Computed maximum zone-centre phonon frequency without LO shift, transverse speed of sound, elastic constant C44 and formation energy for a set of crystals of space group P4/mmm

For 10 crystals of space group P4/mmm, the maximum zone-centre phonon frequency without LO shift, transverse speed of sound, elastic constant C44 and formation energy listed here were calculated with PET-OMat-S, using UPET 0.3.1.

```
crystal,"max. phonon at Γ, no LO shift (cm⁻¹)",transverse speed of sound (km/s),C44 (GPa),formation energy (eV/atom)
Al3Rh2Ru,371.9,3.73,108,-0.9674
NbCo2Rh,234.4,3.54,166,-0.2570
Al3Ni2Rh,359.1,3.43,114,-0.7829
MnFe3Co2,287.5,3.22,120,0.0029
Fe5Co3Pd2,268.1,2.81,103,-0.0406
Pt2WMo,206.6,2.77,174,-0.2273
MnFe6Pt,291.8,2.61,105,0.0057
Mg3SnTe2S2,289.0,2.51,21,-0.7860
MnCd2,205.7,1.83,29,0.2616
BaGa4Au3,160.3,1.38,20,-0.4722
```

Of the crystals listed, Al3Rh2Ru has the highest transverse speed of sound, 3.73 km/s, and BaGa4Au3 the lowest, 1.38 km/s. Broadly, the elastic constant C44 and the transverse speed of sound move in the same direction: the higher the one, the higher the other, with some exceptions. Against this tendency, Pt2WMo has a higher elastic constant C44 than Al3Rh2Ru (174 GPa against 108 GPa) but a lower transverse speed of sound (2.77 km/s against 3.73 km/s). The 3 crystals that contain rhodium have a mean transverse speed of sound of 3.57 km/s, the others one of 2.45 km/s.